### Calculated work function and maximum atomic spin moment for films that contain copper

What follows is a table of work function and maximum atomic spin moment for 11 films that contain copper, all of it calculated with PBE in SIESTA. All structures were first relaxed with PBEsol, and the calculations start from those.

\begin{tabular}{lrrrr}
\hline
crystal & crystal structure & film & work function (eV) & max. spin moment of an atom (μB) \\
\hline
CoNiCu(010) & Imm2 & 3.5 Å & 4.5 & 1.799 \\
Co2Cu(001) & P2/m & 18.2 Å & 4.9 & 1.718 \\
CrCuS2(11-20) & R3m & 6.9 Å & 4.8 & 3.084 \\
AlCoCu(110) & half-Heusler & 3.9 Å & 4.1 & 0.878 \\
TaCo2Cu(11-20) & P3m1 & 5.3 Å & 4.0 & 1.710 \\
CoCu3(001) & C2/c & 5.3 Å & 4.4 & 1.706 \\
Ni2CuAg2(100) & – & 8 Å, Cu at the surface & 4.6 & 0.217 \\
Co3Cu2(001) & C2/m & 7.9 Å & 4.1 & 1.708 \\
MgCuO2(100) & Pmn2\_1 & 5.0 Å & 4.8 & 0.592 \\
MnCu2Sn(100) & Ama2 & 4.3 Å & 4.2 & 3.832 \\
CoCu(11-20) & WC type & 7.4 Å & 4.1 & 1.860 \\
\hline
\end{tabular}

Co2Cu(001) has the largest work function here (4.9 eV), while TaCo2Cu(11-20) sits at the other end with 4.0 eV. There is no obvious pattern connecting the work function with the maximum atomic spin moment in this set. The 7 crystals that contain cobalt average 4.3 eV in work function. The remaining ones average 4.6 eV.